Here we compare 10 point defects in crystals that contain selenium. For each one the table gives the maximum shift of a host atom, defect formation energy and maximum gap near the Fermi level. The values come from rVV10 calculations in the unnamed plane-wave code.

\begin{tabular}{lrrrrr}
\hline
crystal & crystal structure & defect & max. shift of a host atom (Å) & defect formation energy (eV) & max. gap near the Fermi level (eV) \\
\hline
CdPbSeS & R3m & Se-on-Pb antisite, cell of 28 atoms & 0.349 & 1.63 & 0.98 \\
GeSnSeS & Pm & S-on-Se antisite (next to 2 Ge and 1 Sn), cell of 32 atoms & 0.100 & -0.28 & 0.73 \\
WMoSe2S2 & P3m1 & S vacancy (next to 3 W), −1.5\% biaxial strain in the (0001) plane, cell of 23 atoms & 0.071 & 2.91 & 0.66 \\
W4Se7S & Pm & Se vacancy (site 5 of 7), cell of 23 atoms & 0.091 & 2.98 & 0.48 \\
W3MoTeSe7 & Cm & Se vacancy (site 5 of 7), cell of 23 atoms & 0.128 & 3.03 & 0.46 \\
W2TeSe3 & P-3m1 & Te vacancy, cell of 35 atoms & 0.183 & 1.82 & 0.33 \\
Ge3SnTeSe3 & Pm & Sn-on-Ge antisite (site 2 of 3), cell of 32 atoms & 0.123 & -0.27 & 0.30 \\
WTeSe & P6\_3mc & Cu interstitial, cell of 25 atoms & 0.138 & 1.82 & 0.25 \\
Pt3SnSe4S4 & P2/m & Pt-on-Se antisite (next to 1 Pt and 2 Sn), cell of 24 atoms & 0.188 & 1.01 & 0.21 \\
Zr3TiSe3S5 & P3m1 & Zr vacancy (site 2 of 3), cell of 35 atoms & 1.431 & 6.27 & 0.21 \\
\hline
\end{tabular}

Compare the defect formation energy with the maximum gap near the Fermi level. No clear trend links them in this set. The mean defect formation energy is 0.15 eV for the 3 crystals that contain tin and 2.92 eV for all others. Here the defects are neutral. We give their energies for atoms exchanged with the pure elements.